Calculated density, Debye temperature and volume per atom of crystals of space group P-43m

Here we collect calculated values of the density, Debye temperature and volume per atom for 12 crystals of space group P-43m. Every value comes from PET-OMAD-S calculations run in UPET 0.3.1.

```
crystal      density (g/cm³)  elastic Debye temperature (K)  volume per atom (Å³)
Li4ZnCd3As4            5.220                         308.16                19.355
InB3N4                 5.278                         900.99                 7.994
Be4Te3S                4.687                         362.56                19.968
Zn4TeO3                6.079                         273.23                14.926
AlB3N4                 3.439                        1401.52                 6.967
ZnCd3Se4               5.607                         201.76                26.599
GaB3N4                 4.607                        1201.45                 7.127
B4PN3                  3.299                        1435.26                 7.313
Mg7CdSi4               2.599                         456.58                21.029
ZnBe3Te4               5.311                         298.51                23.561
BeHg3Te4               7.521                         152.82                30.944
Mg4TeSe3               3.442                         197.35                27.840
```

There is a tendency, rather than a strict rule, for a larger volume per atom to accompany a lower Debye temperature. One case running against this is Mg7CdSi4, whose volume per atom (21.029 Å³) exceeds that of Zn4TeO3 (14.926 Å³) while its Debye temperature (456.58 K) is higher than that of Zn4TeO3 (273.23 K). Down the group, the Debye temperature falls steadily: AlB3N4 1401.52 K, GaB3N4 1201.45 K, InB3N4 900.99 K. For the Debye temperature, the extremes are B4PN3 (1435.26 K) and BeHg3Te4 (152.82 K), the former being the highest and the latter the lowest.